## Elastic constant C11 and c-axis lattice thermal conductivity at 300 K of crystals of space group R-3m that contain nitrogen

Calculations with PET-OMAD-S in UPET 0.3.1 give the elastic constant C11 and c-axis lattice thermal conductivity at 300 K of the 12 crystals of space group R-3m that contain nitrogen shown in the table. The mean atomic mass follows from the formula alone and is not computed.

| crystal | C11 (GPa) | mean atomic mass (u) | c-axis lattice thermal conductivity at 300 K (W/(m K)) |
|---|---|---|---|
| ScAlN2 | 449 | 25 | 23 |
| ScAl2GaN4 | 486 | 28 | 7 |
| GaAlN2 | 524 | 31 | 16 |
| MgGeN2 | 460 | 31 | 16 |
| ScAl2InN4 | 433 | 34 | 8 |
| ScGaN2 | 425 | 36 | 10 |
| Sc2AlInN4 | 385 | 36 | 5 |
| Sc2GaInN4 | 362 | 41 | 5 |
| Sc2AlIn2N5 | 371 | 42 | 6 |
| Sc2GaIn2N5 | 353 | 46 | 5 |
| ScInN2 | 353 | 47 | 9 |
| YSc2In2N5 | 340 | 48 | 6 |

Reading down the elastic constant C11 column, the highest value is that of GaAlN2, 524 GPa, and the lowest value is that of YSc2In2N5, 340 GPa. Crystals with a higher elastic constant C11 tend to have a lower mean atomic mass. An exception: GaAlN2 has a higher elastic constant C11 than ScAlN2 (524 GPa and 449 GPa), but the mean atomic mass of GaAlN2, 31 u, is higher than that of ScAlN2, 25 u. Consider ScAlN2 449 GPa, ScGaN2 425 GPa, ScInN2 353 GPa. Only one element is exchanged, each time for the next one down the group, and the elastic constant C11 falls every time. Calculations of this kind do not show whether all of these crystals can be made. Some of them exist only on paper.